## Table of effective hole mass, mean nearest-neighbour distance, band gap and density for crystals that contain silicon

The following values of effective hole mass, mean nearest-neighbour distance, band gap and density were obtained from PBE calculations in GPAW for 9 crystals that contain silicon.

| crystal | structure | hole mass (mₑ) | mean nearest-neighbour distance (Å) | band gap (eV) | density (g/cm³) |
|---|---|---|---|---|---|
| HfSi2SnO8 | I-4m2 | 2.398 | 1.7313 | 2.66 | 6.002 |
| SiO2 | P6_322 | 1.719 | 1.6298 | 5.47 | 2.042 |
| ZrHf2Si4SnO16 | Immm | 1.664 | 1.8642 | 2.14 | 6.198 |
| Mg2Zn2SiGeO8 | Imm2 | 1.209 | 1.8428 | 2.27 | 4.717 |
| Si4GePbN8 | F-43m | 0.827 | 1.9226 | 1.78 | 6.075 |
| HfTiSi8C10 | Cm | 0.808 | 1.9136 | 1.02 | 4.185 |
| HfNiSi | half-Heusler | 0.676 | 2.5091 | 0.69 | 9.057 |
| Si3Ge | Pm | 0.178 | 2.3838 | 0.51 | 3.061 |
| Si9Ge5 | Cm | 0.165 | 2.3938 | 0.54 | 3.379 |

The table shows a tendency for the band gap to be larger in crystals whose effective hole mass is larger. An exception is found in HfSi2SnO8 and SiO2: although the effective hole mass of HfSi2SnO8 is larger (2.398 mₑ against 1.719 mₑ), its band gap is smaller than that of SiO2 (2.66 eV against 5.47 eV). Separating the 4 crystals that contain oxygen from the rest gives a mean effective hole mass of 1.748 mₑ for the former and 0.531 mₑ for the latter. Among these crystals, the effective hole mass of HfSi2SnO8 is the largest, at 2.398 mₑ. That of Si9Ge5 is the smallest, at 0.165 mₑ.